## Table: transverse speed of sound, longitudinal speed of sound, maximum zone-centre phonon frequency without LO shift and Young's modulus of crystals of space group P2_1 that contain silicon

For 10 crystals of space group P2_1 that contain silicon, the transverse speed of sound, longitudinal speed of sound, maximum zone-centre phonon frequency without LO shift and Young's modulus were calculated with MACE-MPA-0 using MACE. The results are tabulated below.

| crystal | transverse speed of sound (km/s) | longitudinal speed of sound (km/s) | max. phonon at Γ, no LO shift (cm⁻¹) | Young's modulus (GPa) |
|---|---|---|---|---|
| CoIrSi2 | 3.22 | 6.26 | 408.75 | 287.90 |
| CoPtSi2 | 2.07 | 5.11 | 340.95 | 122.66 |
| SiGe4Sn | 2.66 | 4.74 | 316.41 | 88.41 |
| Fe2SiGe | 3.71 | 6.24 | 346.68 | 253.97 |
| Ni4Si3Ge | 3.27 | 6.19 | 365.63 | 181.86 |
| FePtSiGe | 1.92 | 3.96 | 377.42 | 104.00 |
| IrRuSi2 | 3.21 | 6.25 | 370.44 | 301.57 |
| CoRuSi2 | 4.01 | 7.12 | 430.63 | 303.20 |
| SiGeS4 | 2.36 | 4.16 | 454.83 | 35.64 |
| CoNiSiGe | 3.06 | 6.03 | 364.07 | 191.32 |

A higher longitudinal speed of sound tended to go with a higher Young's modulus in this table. One case ran the other way: CoIrSi2, with the higher longitudinal speed of sound (6.26 km/s against 6.25 km/s for IrRuSi2), had a Young's modulus of 287.90 GPa, lower than the 301.57 GPa of IrRuSi2.

The mean Young's modulus was 142.53 GPa among the 6 crystals that contain germanium and 253.83 GPa among the rest. Similar longitudinal speed of sound did not mean similar Young's modulus here. For Ni4Si3Ge and IrRuSi2 the longitudinal speed of sound was 6.19 km/s and 6.25 km/s, while the Young's modulus was 181.86 GPa and 301.57 GPa.